### Density of states near the Fermi level, outward shift of the neighbours and maximum shift of a host atom across point defects in crystals that contain yttrium

We look at 8 point defects in crystals that contain yttrium. Their density of states near the Fermi level, outward shift of the neighbours and maximum shift of a host atom were calculated with PBEsol. The code was the unnamed code.

| crystal | crystal structure | defect | DOS within 0.4 eV of the Fermi level (states/eV per atom) | mean outward shift of neighbours (Å) | max. shift of a host atom (Å) |
|---|---|---|---|---|---|
| Y2Al4FeGe2 | I4/mmm | Ge-on-Al antisite, cell of 36 atoms | 0.375 | 0.00 | 0.059 |
| YBi | rock salt | Y vacancy, cell of 31 atoms | 0.295 | −0.07 | 0.072 |
| YIn5Co | P4/mmm | In-on-Y antisite, cell of 28 atoms | 0.467 | −0.01 | 0.084 |
| YMgAg | P-62m | Mg vacancy, cell of 26 atoms | 0.865 | −0.02 | 0.168 |
| YRh | CsCl type | Rh-on-Y antisite, cell of 32 atoms | 0.521 | 0.03 | 0.195 |
| YZrHf2 | Pmm2 | Hf vacancy (next to 6 Hf, 2 Y and 4 Zr), cell of 31 atoms | 1.101 | 0.01 | 0.241 |
| YGa3Pt | I-4m2 | Pt-on-Ga antisite (5-fold site), cell of 25 atoms | 0.433 | 0.02 | 0.269 |
| YMnCo | Imma | Y vacancy, cell of 35 atoms | 1.161 | −0.04 | 0.706 |

The Y vacancy in YMnCo has the largest maximum shift of a host atom, at 0.706 Å. The Ge-on-Al antisite in Y2Al4FeGe2 has the smallest, at 0.059 Å. Sort the crystals by maximum shift of a host atom. The density of states near the Fermi level then mostly rises along the list. So a larger maximum shift of a host atom tends to go with a higher density of states near the Fermi level. The tendency does not hold for the Pt-on-Ga antisite in YGa3Pt and the Mg vacancy in YMgAg. The maximum shift of a host atom is 0.269 Å for the Pt-on-Ga antisite in YGa3Pt and 0.168 Å for the Mg vacancy in YMgAg. The density of states near the Fermi level is 0.433 states/eV per atom for the Pt-on-Ga antisite in YGa3Pt and 0.865 states/eV per atom for the Mg vacancy in YMgAg, so lower for the Pt-on-Ga antisite in YGa3Pt.